Maximum atomic spin moments computed for a set of crystals that contain chromium

The table lists maximum atomic spin moments for 9 crystals that contain chromium, calculated with PBE+U in VASP 6.6.1. The mean atomic mass is not a result of the calculations, but follows directly from the chemical formula.

| crystal | max. spin moment of an atom (μB) | mean atomic mass (u) |
|---|---|---|
| Ba3CrCdO6 (R-3c) | 2.05 | 61.1 |
| Cr4Tl2O9 (P-3c1) | 2.98 | 50.7 |
| LiCrPd2O4 (Pmmn) | 3.04 | 42.0 |
| Cr6OsO12 (R-3) | 3.02 | 36.5 |
| SrCrFeF7 (C2/c) | 3.77 | 32.8 |
| Mn3Cr2FeO8 (R-3m) | 4.53 | 32.3 |
| CaCr7O12 (Im-3) | 3.06 | 29.8 |
| Li4Cr5O12 (P-3) | 2.48 | 22.8 |
| Li4Cr2O5 (Fddd) | 2.86 | 19.2 |

Within this set, there is no evident tendency linking maximum atomic spin moment with mean atomic mass. In maximum atomic spin moment, the table spans from Ba3CrCdO6, at 2.05 μB, up to Mn3Cr2FeO8, at 4.53 μB.